Longitudinal speed of sound, Poisson's ratio and volume per atom of crystals of space group P4/mmm from calculation

We report the longitudinal speed of sound, Poisson's ratio and volume per atom of 19 crystals of space group P4/mmm. Each value was calculated with PBEsol, as implemented in the unnamed plane-wave code.

```
crystal      longitudinal speed of sound (km/s)  Poisson's ratio  volume per atom (Å³)
Ti4CN3                                    10.27           0.2125                   9.4
ScTiN2                                    10.13           0.1990                  10.1
Al5Co4Ru                                   7.36           0.2387                  11.7
ZrVB2                                      7.75           0.2532                  11.9
NiCu2Pt                                    4.84           0.3521                  12.1
Al5CoRu4                                   6.86           0.2750                  12.8
Al5Ni2PtRu2                                6.12           0.2997                  12.9
Ru3WSi2                                    6.50           0.2972                  13.0
Al4CuRh5                                   6.37           0.2834                  13.0
NbAlRu2                                    6.52           0.2889                  14.4
TiGa                                       5.98           0.2540                  15.1
AgPt                                       4.02           0.3805                  15.7
HfZn2Ge                                    4.42           0.2801                  15.8
VAg3                                       4.30           0.3467                  15.9
TiAl5Ir                                    6.25           0.2702                  16.0
Cd2SO                                      4.80           0.3198                  16.4
SrIn2Ag                                    3.20           0.3143                  24.6
Th2SiGeTe2                                 4.17           0.2526                  25.9
GeSnPb2Se4                                 3.72           0.2520                  26.4
```

The volume per atom spans from 9.4 Å³ for Ti4CN3 to 26.4 Å³ for GeSnPb2Se4. Crystals with a higher longitudinal speed of sound tend to have a smaller volume per atom. Compared with NiCu2Pt, NbAlRu2 has a higher longitudinal speed of sound (6.52 km/s against 4.84 km/s) but a larger volume per atom (14.4 Å³ against 12.1 Å³), contrary to the trend. A further exception involves Cd2SO and AgPt: Cd2SO has the higher longitudinal speed of sound (4.80 km/s against 4.02 km/s for AgPt), while its volume per atom (16.4 Å³) is larger than that of AgPt (15.7 Å³). Averaged over the 3 crystals that contain germanium, the volume per atom is 22.7 Å³, against 14.1 Å³ for the other crystals.